We calculated the minimum direct gaps of 7 crystals that contain copper with G0W0@PBE, using VASP, and collected the results in the table. All structures had first been relaxed with a separate method, LDA. Unlike the other columns, the mean atomic mass comes from the chemical formula, not from the calculations. Some of these crystals exist only on paper, and calculations like these do not show which of them can be made.

\begin{tabular}{lrr}
\hline
crystal & mean atomic mass (u) & minimum direct gap (eV) \\
\hline
ScAlCu2O4 (P-3m1) & 32.88 & 3.2 \\
ScGaCu2O4 (P-3m1) & 38.22 & 3.1 \\
Cu2O (Pn-3m) & 47.70 & 1.0 \\
CuScO2 (P6\_3/mmc) & 35.12 & 3.4 \\
AlCuO2 (P6\_3/mmc) & 30.63 & 3.0 \\
InCuO2 (P6\_3/mmc) & 52.59 & 2.1 \\
ScInCu2O4 (P-3m1) & 43.86 & 2.5 \\
\hline
\end{tabular}

Start with the extremes: the minimum direct gap is largest for CuScO2, at 3.4 eV, and smallest for Cu2O, at 1.0 eV. Where the minimum direct gap is larger, the mean atomic mass is usually lower. AlCuO2 and CuScO2 break the rule: CuScO2 has a larger minimum direct gap (3.4 eV against 3.0 eV) and still a higher mean atomic mass (35.12 u against 30.63 u). Mean minimum direct gap: 3.0 eV for the 4 crystals that contain scandium, 2.0 eV for all others. A series in which one element moves down its group shows the minimum direct gap decreasing at every step: ScAlCu2O4 3.2 eV, ScGaCu2O4 3.1 eV, ScInCu2O4 2.5 eV.